We calculated the work function and density of states near the Fermi level of 14 films with (10-10) faces using r2SCAN as implemented in VASP, and the results are collected in the following table. The crystal structures used in these calculations had previously been relaxed at the PBE level.

| crystal | crystal structure | film | work function (eV) | DOS within 0.2 eV of the Fermi level (states/eV per atom) |
|---|---|---|---|---|
| LaY(10-10) | NiAs type | 12.7 Å | 3.171 | 1.660 |
| NiSb(10-10) | NiAs type | 10.3 Å | 4.606 | 0.659 |
| Mg5Au(10-10) | R32 | 4.6 Å | 3.579 | 0.511 |
| Hf(10-10) | hcp | 13.9 Å | 3.908 | 1.137 |
| TaReW(10-10) | – | 8 Å, Re at the surface | 4.718 | 0.809 |
| TiAl(10-10) | P-3m1 | 10.2 Å | 4.074 | 0.909 |
| CoAg(10-10) | R-3m | 4.7 Å | 4.486 | 0.602 |
| NiRu(10-10) | R-3m | 5.3 Å | 4.728 | 1.852 |
| Cu5W(10-10) | P6_322 | 3.9 Å | 4.125 | 0.500 |
| K(10-10) | P6_3/mmc | 4.1 Å | 2.322 | 0.791 |
| TiWC2(10-10) | R-3m | 3.5 Å | 3.924 | 0.513 |
| Ni2Pd(10-10) | CdI2 type | 6.9 Å | 4.701 | 1.054 |
| YAuSn(10-10) | P6_3mc | 8.2 Å | 4.539 | 0.440 |
| Co(10-10) | P6_3/mmc | 4.3 Å | 4.868 | 0.769 |

Comparing the density of states near the Fermi level with the work function, we find no clear trend in this table. For the 3 crystals that contain nickel, the mean density of states near the Fermi level amounts to 1.188 states/eV per atom, whereas the other crystals have a mean of 0.786 states/eV per atom. Of all entries, NiRu(10-10) shows the highest density of states near the Fermi level, 1.852 states/eV per atom, and YAuSn(10-10) the lowest, 0.440 states/eV per atom.